This table contains longitudinal speed of sound, elastic constant C12 and formation energy of 8 crystals that contain arsenic, computed at the PET-OMAD-S+D3(BJ) level with UPET.

\begin{tabular}{lrrrr}
\hline
crystal & structure & longitudinal speed of sound (km/s) & C12 (GPa) & formation energy (eV/atom) \\
\hline
TiRhAs & half-Heusler & 5.5 & 142 & -0.883 \\
NaLi2As & Heusler & 5.2 & 25 & -0.678 \\
Zn2SiGeAs4 & I-4 & 5.0 & 57 & -0.096 \\
Al2InSbAs2 & I-4m2 & 4.6 & 27 & -0.156 \\
Al4B3As6N & R3m & 5.9 & 55 & -0.094 \\
BAs & zinc blende & 7.3 & 85 & -0.026 \\
InAs & zinc blende & 4.0 & 48 & -0.126 \\
Al5AsP4 & R3m & 7.1 & 57 & -0.477 \\
\hline
\end{tabular}

Across the table, the longitudinal speed of sound shows no clear dependence on the formation energy. The formation energy is highest for BAs and lowest for TiRhAs, with values of -0.026 eV/atom and -0.883 eV/atom respectively.